We calculated the work function and density of states near the Fermi level for 11 films that contain germanium, using PBE in VASP, and collected the results in the table that follows. The crystal structures were relaxed beforehand with PBEsol, and these calculations start from those structures.

```
crystal          crystal structure    film  work function (eV)  DOS within 0.2 eV of the Fermi level (states/eV per atom)
TiGe2(100)                    Fddd   6.3 Å                 4.0                                                      0.862
Ge3Sn4(001)                   C2/m  12.3 Å                 4.2                                                      0.428
NiGe(001)                     Pnma   5.7 Å                 4.3                                                      0.547
WMo2Si2Ge4(001)               C2/m  12.5 Å                 4.4                                                      0.473
Hf3Co2Ge3(001)                Cmcm  19.7 Å                 4.4                                                      0.712
WGe2(001)                   I4/mmm   8.2 Å                 4.5                                                      0.632
MnAlGe(100)                 P4/nmm   7.7 Å                 4.6                                                      0.639
Si3Ge2C(100)                 I-4m2   7.2 Å                 4.7                                                      0.246
NiPd2IrGe2(100)             P4/nmm   7.4 Å                 4.7                                                      0.519
CoNiSiGe(010)               Pmn2_1   5.3 Å                 4.7                                                      1.044
Pt2SiGe(110)                  P4mm   4.9 Å                 4.7                                                      0.177
```

Of the crystals here, 4 contain silicon. Their mean work function is 4.6 eV, against 4.4 eV for the others. If you try to line up the densities of states near the Fermi level against the work functions, no clear pattern comes out for these crystals.